### Calculated shear modulus, linear thermal expansion coefficient at 300 K, minimum optical phonon frequency and heat capacity at 300 K of crystals that contain bismuth

Below are 11 crystals that contain bismuth, each with its shear modulus, linear thermal expansion coefficient at 300 K, minimum optical phonon frequency and heat capacity at 300 K as calculated with PET-OMAD-S in UPET 0.3.1.

```
crystal                shear modulus (GPa)  linear thermal expansion at 300 K (×10⁻⁶/K)  min. optical phonon at Γ (cm⁻¹)  isobaric heat capacity at 300 K (J/(K·mol of atoms))
RbBi2 (cubic Laves)                   12.3                                           26                             41.6                                                  26.0
KBi2 (cubic Laves)                    11.9                                           25                             37.2                                                  25.9
KCdBi (P4/nmm)                        11.5                                           31                             30.1                                                  25.6
CsBiSe2 (R-3m)                        15.7                                           24                             40.4                                                  25.5
Ca2Bi (I4/mmm)                        23.7                                           19                             52.5                                                  24.8
NaBiS2 (R-3m)                         25.9                                           23                             92.7                                                  24.6
CoBi (NiAs type)                      56.2                                           13                            108.2                                                  24.5
CaMg2Bi2 (P-3m1)                      23.9                                           18                             57.9                                                  24.5
MgNiBi (half-Heusler)                 40.7                                           14                            157.5                                                  24.1
ZrCoBi (half-Heusler)                 66.0                                            8                            178.3                                                  23.8
Ga2BiP (I-42d)                        29.5                                            7                             46.3                                                  23.3
```

A higher minimum optical phonon frequency tends to go with a higher shear modulus in this table. The tendency does not hold between CaMg2Bi2 and Ga2BiP: the minimum optical phonon frequency is 57.9 cm⁻¹ for CaMg2Bi2 and 46.3 cm⁻¹ for Ga2BiP, but the shear modulus is 23.9 GPa for CaMg2Bi2 and 29.5 GPa for Ga2BiP, so CaMg2Bi2 has the lower shear modulus.